## Band gaps calculated for crystals that contain scandium

This table reports the band gaps of 14 crystals that contain scandium, calculated with PBE+U using GPAW. Structural relaxation had been carried out separately with PBEsol, prior to the calculations reported here. The column of mean atomic masses is derived from the formulas rather than computed.

```
crystal,band gap (eV),mean atomic mass (u)
ScAlBi2O6 (R3),2.9,58.59
Ca2ScVO6 (I4/m),2.0,27.20
SrCaScVO6 (I-4),1.9,31.96
ScGaCu2O4 (P312),1.9,38.22
ScGaCu2O4 (P-31m),1.9,38.22
Sr2ScVO6 (I4/m),1.8,36.71
ScFeO3 (P4mm),1.5,29.76
ScInCu2O4 (C2/m),1.4,43.86
ScCuW2O8 (P2),1.3,50.35
ScIn2Cu3O6 (C2/m),1.2,46.77
ScFe2BiO6 (C2/m),0.0,46.16
ScNiO3 (P4mm),0.0,30.33
Sc2NiSnO6 (P-6m2),0.0,36.33
ScFeO3 (R3m),0.0,29.76
```

Within this set, the band gap does not follow the mean atomic mass in any obvious way. Splitting the table into the 3 crystals that contain iron and the rest gives mean values of band gap of 0.5 eV and 1.5 eV, respectively. Close agreement in mean atomic mass between ScFeO3 (P4mm) (29.76 u) and ScNiO3 (30.33 u) is not matched by their band gap, which is 1.5 eV and 0.0 eV.